We look at 13 crystals that contain manganese. Their minimum optical phonon frequency and elastic constant C12 were calculated with PET-OMat-S. The code was UPET.

\begin{tabular}{lrrr}
\hline
crystal & structure & min. optical phonon at Γ (cm⁻¹) & C12 (GPa) \\
\hline
MnPd4 & I4/mmm & 83 & 18.4 \\
MnAlNiSn & F-43m & 90 & 105.3 \\
MnAlNiPd & P4mm & 125 & 117.0 \\
Mn3In2Co3 & P-4m2 & 48 & 106.9 \\
TiV3Mn8 & P-4m2 & 134 & 141.9 \\
MnFe6PdPt2 & P4mm & 53 & 101.8 \\
MnGaPtRu & F-43m & 149 & 152.0 \\
MnAl3 & Cu3Au type & 200 & 71.3 \\
Mn2GaCoN & P4/mmm & 98 & 136.2 \\
MnZnBe4 & F-43m & 200 & 86.8 \\
Mn3Zn2Ga & P4/mmm & 100 & 53.0 \\
Mn2ZnCu & P4/mmm & 153 & 96.3 \\
Ba2HfMnO6 & P4/mmm & 94 & 78.8 \\
\hline
\end{tabular}

Minimum optical phonon frequency does not tell us much about elastic constant C12 here. There is no clear pattern. Split the table in two. The 3 crystals that contain zinc have a mean minimum optical phonon frequency of 151 cm⁻¹. The rest have a mean of 107 cm⁻¹.